Overview of transverse speed of sound, minimum optical phonon frequency and volume per atom in crystals that contain nitrogen

For 10 crystals that contain nitrogen, the transverse speed of sound, minimum optical phonon frequency and volume per atom were calculated with PET-OMat-S using UPET 0.3.1, and the results are given below. The mean atomic mass requires no calculation beyond the formula itself.

\begin{tabular}{lrrrr}
\hline
crystal & transverse speed of sound (km/s) & min. optical phonon at Γ (cm⁻¹) & volume per atom (Å³) & mean atomic mass (u) \\
\hline
AlGaSbN (Pm) & 2.438 & 53.85 & 18.656 & 58.1 \\
Mn2Co2N (P4/mmm) & 3.031 & 114.46 & 10.661 & 48.3 \\
Hf3MoN4 (Cmmm) & 3.043 & -84.10 & 11.300 & 85.9 \\
Nb4CrN5 (C2/m) & 3.552 & -39.86 & 10.634 & 49.4 \\
TiNb4CN4 (C2/m) & 4.164 & 101.79 & 10.893 & 48.8 \\
W3Mo5N8 (P-3m1) & 4.198 & 56.89 & 10.176 & 71.5 \\
ZrCrN2 (P-3m1) & 4.304 & 151.89 & 10.862 & 42.8 \\
Ta2NbVN4 (Pmm2) & 4.438 & 179.24 & 10.460 & 70.2 \\
ZrCr2MoN4 (P3m1) & 4.578 & 127.08 & 9.952 & 43.4 \\
Al4PN3 (Amm2) & 5.148 & 165.03 & 12.868 & 22.6 \\
\hline
\end{tabular}

Most crystals with a higher minimum optical phonon frequency also show a higher transverse speed of sound, although the pattern is not strict. AlGaSbN has a higher minimum optical phonon frequency than Hf3MoN4 (53.85 cm⁻¹ against −84.10 cm⁻¹), yet its transverse speed of sound is lower: 2.438 km/s against 3.043 km/s. Of all entries, Al4PN3 has the highest transverse speed of sound, 5.148 km/s, and AlGaSbN the lowest, 2.438 km/s. In this table, imaginary phonon frequencies are listed as negative numbers. Any such entry shows that the structure is unstable in its current form. Some of these crystals exist only on paper, and calculations of this kind do not establish whether all of them can be made.